### Poisson's ratio and density of crystals of space group Cmm2

Listed below are 7 crystals of space group Cmm2 with their Poisson's ratio and density, each worked out in MACE with MACE-MPA-0+D3(BJ).

| crystal | Poisson's ratio | density (g/cm³) |
|---|---|---|
| SiGeSn2O8 | 0.2645 | 6.18 |
| MgCd3Se2S2 | 0.3847 | 4.60 |
| NbCu3Te2S2 | 0.2428 | 5.57 |
| BeCd3Se2S2 | 0.3528 | 5.04 |
| YAlGa2N4 | 0.3449 | 5.15 |
| HfGe2SnO8 | 0.2757 | 7.22 |
| Al2Ga2SbAs3 | 0.3096 | 4.64 |

On the whole, crystals with a higher density have a lower Poisson's ratio, though not every pair follows this. Not all crystals follow this pattern. The density is higher for HfGe2SnO8 (7.22 g/cm³) than for NbCu3Te2S2 (5.57 g/cm³), whereas the Poisson's ratio of HfGe2SnO8 (0.2757) is higher than that of NbCu3Te2S2 (0.2428). Looking down the density column, the largest value belongs to HfGe2SnO8 (7.22 g/cm³) and the smallest to MgCd3Se2S2 (4.60 g/cm³).